Point defects in crystals that contain platinum: calculated distance to the site's neighbours, change in volume per atom and density of states near the Fermi level

The table below lists the distance to the site's neighbours, change in volume per atom and density of states near the Fermi level of 14 point defects in crystals that contain platinum, all calculated with r2SCAN+D3(BJ) in VASP.

| crystal | crystal structure | defect | mean distance to neighbours (Å) | change in volume (%) | DOS within 0.4 eV of the Fermi level (states/eV per atom) |
|---|---|---|---|---|---|
| Pt3Se5S | Cm | P-doped, cell of 27 atoms | 2.3982 | -3.648 | 0.17 |
| Zr2Pt3Se7S3 | P3m1 | 4.76% As | 2.4756 | -1.230 | 0.15 |
| PtSeS | P-3m1 | Ga-doped, cell of 24 atoms | 2.5099 | -2.207 | 0.19 |
| TiPtS4 | P-3m1 | Cl-doped, cell of 24 atoms | 2.5528 | 0.810 | 0.31 |
| PtTe2 | CdI2 type | As-doped, cell of 27 atoms | 2.5721 | -1.550 | 0.31 |
| Pt3TeSe5 | P3m1 | 5% Cl | 2.5870 | 0.275 | 0.29 |
| Pt2SnSe6 | P-3m1 | Sb-doped, cell of 36 atoms | 2.6265 | -0.345 | 0.16 |
| PtTe | R-3m | Br-doped, cell of 28 atoms | 2.6394 | -0.165 | 0.42 |
| Pt4Te3Se3S2 | P3m1 | 16.7% Cl | 2.6556 | 0.922 | 0.32 |
| Pt2Se3S | Pm | 25% Sb | 2.6613 | 6.029 | 0.35 |
| TiPtTe2Se2 | P-3m1 | Al-doped, cell of 24 atoms | 2.7000 | 1.105 | 0.49 |
| PtTeSe | C2/m | 8.33% In | 2.7222 | 1.790 | 0.26 |
| Pt2TeSe3 | P3m1 | 3.7% I | 2.7252 | 1.050 | 0.32 |
| ZrPtTeSe3 | P3m1 | Bi-doped, cell of 24 atoms | 2.7369 | -0.796 | 0.34 |

- There is a general tendency for the distance to the site's neighbours to be larger where the change in volume per atom is larger.
- One exception is Pt4Te3Se3S2 with 16.7% Cl: its change in volume per atom of 0.922 % is larger than that of Bi-doped ZrPtTeSe3 (-0.796 %), but its distance to the site's neighbours, 2.6556 Å, is smaller than the 2.7369 Å of Bi-doped ZrPtTeSe3.
- In this set, no crystal exceeds Pt2Se3S with 25% Sb in change in volume per atom (6.029 %), and none falls below P-doped Pt3Se5S (-3.648 %).